**Worked example: minimum direct gaps of crystals of space group C2/m**

For 8 crystals of space group C2/m, the minimum direct gaps are given in the following table. The values were obtained from calculations with PBEsol+D3(BJ) in SIESTA. For the relaxation of the crystal structures, which was done before these calculations, PBEsol had been used. The column of mean atomic mass was not produced by the calculations. It is simply worked out from the formula.

| crystal | mean atomic mass (u) | minimum direct gap (eV) |
|---|---|---|
| NaAgO2 | 41 | 0.95 |
| K4AlCuF8 | 28 | 1.78 |
| In2Ag3BiO6 | 72 | 2.03 |
| Ga2O3 | 37 | 2.15 |
| Si3SnO8 | 28 | 3.14 |
| AlGaO3 | 29 | 3.40 |
| Mg3ZnO4 | 25 | 3.70 |
| Al2O3 | 20 | 4.66 |

The minimum direct gap ranges from 0.95 eV for NaAgO2 to 4.66 eV for Al2O3. When the crystals are compared in pairs, the one with the larger minimum direct gap usually has the lower mean atomic mass. Not all crystals follow the trend, as Ga2O3 and K4AlCuF8 show. The minimum direct gap is larger for Ga2O3 (2.15 eV versus 1.78 eV), but the mean atomic mass of Ga2O3, 37 u, is higher than that of K4AlCuF8, 28 u.